We calculated maximum zone-centre phonon frequency without LO shift, minimum optical phonon frequency and Fermi velocity for 7 crystals of space group P-4m2 with PBEsol in the unnamed code, and the results are collected in the table below. Unlike the other columns, mean atomic mass follows from the chemical formula alone.

```
crystal  max. phonon at Γ, no LO shift (cm⁻¹)  min. optical phonon at Γ (cm⁻¹)  mean atomic mass (u)  mean Fermi velocity (×10⁵ m/s)
ZnCuO2                                    514                           104.21                    40                             1.9
VAlN2                                     615                           237.39                    26                             1.9
TiAlN2                                    656                           250.97                    26                             3.1
ZnCuS2                                    322                            93.44                    48                             3.5
Si3C                                      627                           178.70                    24                             4.0
AlSbAs2                                   316                            38.14                    75                             5.4
TaNbC2                                    719                           128.24                    74                             6.1
```

The maximum zone-centre phonon frequency without LO shift is highest for TaNbC2, at 719 cm⁻¹, and lowest for AlSbAs2, at 316 cm⁻¹. Sorting by minimum optical phonon frequency mostly sorts by maximum zone-centre phonon frequency without LO shift as well: crystals with a higher minimum optical phonon frequency generally show a higher maximum zone-centre phonon frequency without LO shift. Compare VAlN2 with TaNbC2: VAlN2 has the higher minimum optical phonon frequency, 237.39 cm⁻¹ against 128.24 cm⁻¹, and still its maximum zone-centre phonon frequency without LO shift is lower, 615 cm⁻¹ against 719 cm⁻¹.